**Calculated formation energy and volume per atom of crystals that contain germanium**

Calculations with MACE-MPA-0 in MACE 0.3.16 gave the formation energy and volume per atom shown here for 11 crystals that contain germanium. The mean atomic mass is not a calculated result. It follows from the chemical formula.

| crystal | formation energy (eV/atom) | volume per atom (Å³) | mean atomic mass (u) |
|---|---|---|---|
| NiPd5Ge3 (Amm2) | -0.50 | 15.0 | 89.85 |
| Ge2C (P3m1) | 0.47 | 15.2 | 52.42 |
| GeSn2Te3 (P-3m1) | -0.24 | 30.7 | 115.47 |
| YNi2Ge2 (I4/mmm) | -0.70 | 16.3 | 70.31 |
| Si5Ge (P3m1) | 0.01 | 20.9 | 35.51 |
| ZrGeO3 (P4mm) | -2.37 | 14.6 | 42.37 |
| Si3Ge2PbC6 (P31m) | 0.32 | 12.6 | 42.40 |
| CaCdGe (P-62m) | -0.49 | 23.4 | 75.04 |
| TaCo6Ge6 (P6/mmm) | -0.19 | 13.0 | 74.64 |
| Mg4HfGeO8 (P3m1) | -2.68 | 11.9 | 34.02 |
| Ge4SnTe2Se3 (I4mm) | -0.20 | 26.1 | 90.13 |

The highest formation energy in the table belongs to Ge2C (0.47 eV/atom), the lowest formation energy to Mg4HfGeO8 (-2.68 eV/atom). Between volume per atom and formation energy there is no evident correlation here.